**Calculated Young's modulus, bulk modulus, mean nearest-neighbour distance and minimum optical phonon frequency for crystals that contain sulfur**

Listed here are 10 crystals that contain sulfur and their Young's modulus, bulk modulus, mean nearest-neighbour distance and minimum optical phonon frequency, each value calculated by UPET 0.3.1 with PET-OMat-S.

| crystal | structure | Young's modulus (GPa) | bulk modulus (GPa) | mean nearest-neighbour distance (Å) | min. optical phonon at Γ (cm⁻¹) |
|---|---|---|---|---|---|
| Ge8Te4SeS3 | R-3m | 70.0 | 43.9 | 2.829 | -119.5 |
| NaLaSn2S6 | P4/mmm | 45.1 | 53.1 | 2.718 | -117.1 |
| Sr3Nb2S7 | C2/m | 70.2 | 70.8 | 2.598 | -28.1 |
| Mg2Hg2Te3S | Pmm2 | 36.7 | 36.3 | 2.679 | 18.8 |
| Mg2Cd3TeS4 | I-4m2 | 43.8 | 49.0 | 2.551 | 29.8 |
| Zn2Cd3TeS4 | I-4m2 | 51.8 | 53.3 | 2.497 | 31.2 |
| Mg5SeS4 | R3m | 47.9 | 52.1 | 2.477 | 42.3 |
| MgCd4S5 | I-4m2 | 49.2 | 53.8 | 2.540 | 43.5 |
| Li3NbTe2S2 | Cmm2 | 19.9 | 23.1 | 2.451 | 45.2 |
| MnCoTe2S2 | Pm | 156.7 | 114.8 | 2.365 | 108.3 |

Crystals with a larger mean nearest-neighbour distance mostly have a lower minimum optical phonon frequency, with some exceptions. Mg2Hg2Te3S and Sr3Nb2S7 go against this: Mg2Hg2Te3S has the larger mean nearest-neighbour distance (2.679 Å against 2.598 Å) but the higher minimum optical phonon frequency (18.8 cm⁻¹ against -28.1 cm⁻¹). Ge8Te4SeS3 has the largest mean nearest-neighbour distance at 2.829 Å. MnCoTe2S2 has the smallest mean nearest-neighbour distance at 2.365 Å.

Imaginary frequencies are written as negative values here. Any such value means the structure is not stable in this form. Some of these crystals exist only on paper, and calculations of this kind do not show which ones can be made.